Below are calculated volume per atom, maximum zone-centre phonon frequency without LO shift, formation energy and band gap for 9 crystals that contain scandium. Method: PBE, program: VASP.

| crystal | structure | volume per atom (Å³) | max. phonon at Γ, no LO shift (cm⁻¹) | formation energy (eV/atom) | band gap (eV) |
|---|---|---|---|---|---|
| Sc3InN4 | P-43m | 14.98 | 601.89 | -1.185 | 2.165 |
| Sc2AlN3 | R3 | 12.64 | 681.74 | -1.548 | 1.828 |
| Sc2AlCu3O6 | C2/m | 12.12 | 685.99 | -2.252 | 2.178 |
| ScGa2InSe6 | P-3m1 | 25.69 | 234.83 | -0.718 | 0.000 |
| GdScO3 | P3m1 | 13.00 | 545.88 | -3.401 | 3.159 |
| LaSc2N3 | P-3m1 | 13.68 | 563.74 | -1.564 | 0.000 |
| ScCd2Ru | Heusler | 18.75 | 209.84 | 0.024 | 0.000 |
| Ca2ScNbO6 | P4/mmm | 13.16 | 787.31 | -3.001 | 1.405 |
| ScPO4 | I4_1/amd | 10.81 | 1025.56 | -2.906 | 4.535 |

Volume per atom and maximum zone-centre phonon frequency without LO shift tend to move in opposite directions here. The crystals with a larger volume per atom mostly show a lower maximum zone-centre phonon frequency without LO shift. Compare Sc3InN4 and GdScO3: Sc3InN4 has a volume per atom of 14.98 Å³ and GdScO3 one of 13.00 Å³, so Sc3InN4 has the larger volume per atom. Its maximum zone-centre phonon frequency without LO shift is higher, though: 601.89 cm⁻¹ for Sc3InN4, 545.88 cm⁻¹ for GdScO3. A further exception: Ca2ScNbO6 has a larger volume per atom than Sc2AlN3 (13.16 Å³ and 12.64 Å³), and still its maximum zone-centre phonon frequency without LO shift of 787.31 cm⁻¹ is higher than the 681.74 cm⁻¹ of Sc2AlN3. Whether all of these crystals can be made is not something these calculations show. A few exist only on paper.